Table of density and volume per atom for 9 crystals of two elements. The calculations were done in VASP with RPBE+D3. Mean atomic mass comes straight from the formula, not from the calculations.

| crystal | density (g/cm³) | mean atomic mass (u) | volume per atom (Å³) |
|---|---|---|---|
| BN (R3m) | 2.30 | 12.41 | 9.0 |
| CrBr2 (C2/m) | 4.23 | 70.60 | 27.7 |
| GaAs (zinc blende) | 5.13 | 72.32 | 23.4 |
| TaS2 (CdI2 type) | 6.95 | 81.69 | 19.5 |
| TaN (NiAs type) | 15.02 | 97.48 | 10.8 |
| MoTe2 (P6_3/mmc) | 7.54 | 117.05 | 25.8 |
| MnPt (P4/mmm) | 13.68 | 125.01 | 15.2 |
| Ta2N (CdI2 type) | 15.67 | 125.30 | 13.3 |
| TlBi2 (P6/mmm) | 10.39 | 207.45 | 33.1 |

Ta2N comes out with the highest density, 15.67 g/cm³. The lowest density belongs to BN, at 2.30 g/cm³. There is a general tendency for a higher mean atomic mass to come with a higher density.

Not every pair follows it. For TlBi2 the mean atomic mass is 207.45 u and for TaN it is 97.48 u, but the density of TlBi2 (10.39 g/cm³) is lower than that of TaN (15.02 g/cm³). TlBi2 ends up less dense than TaN even with heavier atoms. This is down to volume per atom, which is 33.1 Å³ for TlBi2 and 10.8 Å³ for TaN.